### Crystals that contain carbon and their Fermi velocity and mean nearest-neighbour distance

The Fermi velocity and mean nearest-neighbour distance shown here for 11 crystals that contain carbon were obtained by calculation, with PBEsol as the method and VASP as the program.

```
crystal           mean Fermi velocity (×10⁵ m/s)  mean nearest-neighbour distance (Å)
NbWC2 (P4/mmm)                             8.170                               2.1924
HfTiCO (P4/mmm)                            6.304                               2.1861
HfNbCN (P-6m2)                             6.052                               2.1476
LiC (rock salt)                            5.564                               2.1022
MoSnPbC (P3m1)                             4.608                               2.2444
ZrHfSiC (P4/mmm)                           4.280                               2.4983
V2CN (R-3m)                                3.794                               2.0320
CrWCN (P3m1)                               3.523                               2.0810
ZrMoSiC (R3m)                              3.257                               2.2850
NbCrC2 (P-6m2)                             3.080                               2.0991
Nb2C (P-3m1)                               2.899                               2.1796
```

The Fermi velocity and the mean nearest-neighbour distance do not appear to be connected in any evident way here. The mean nearest-neighbour distance spans from 2.0320 Å for V2CN up to 2.4983 Å for ZrHfSiC.